For 8 crystals of space group F-43m, the Young's modulus, volume per atom and longitudinal speed of sound were calculated with PBEsol using Quantum ESPRESSO 7.5, and the results are given below.

```
crystal    Young's modulus (GPa)  volume per atom (Å³)  longitudinal speed of sound (km/s)
CsKSiF6                       17                 17.41                                2.88
CsRbPdCl6                     18                 27.93                                2.48
WTeS                          35                 21.85                                3.13
TiSiO4                        72                 20.57                                8.97
BeMoO4                        74                 19.70                                7.17
LiMgPdSn                     107                 16.58                                4.66
ZnCoRuGe                     224                 12.29                                5.71
Hf5GeN8                      277                 12.61                                6.01
```

- Crystals with a higher Young's modulus mostly have a smaller volume per atom.
- The tendency does not hold for WTeS and CsKSiF6. Although the Young's modulus of WTeS, 35 GPa, is higher than that of CsKSiF6, 17 GPa, its volume per atom of 21.85 Å³ is larger than the 17.41 Å³ of CsKSiF6.
- CsRbPdCl6 has the largest volume per atom, 27.93 Å³, while ZnCoRuGe has the smallest, 12.29 Å³.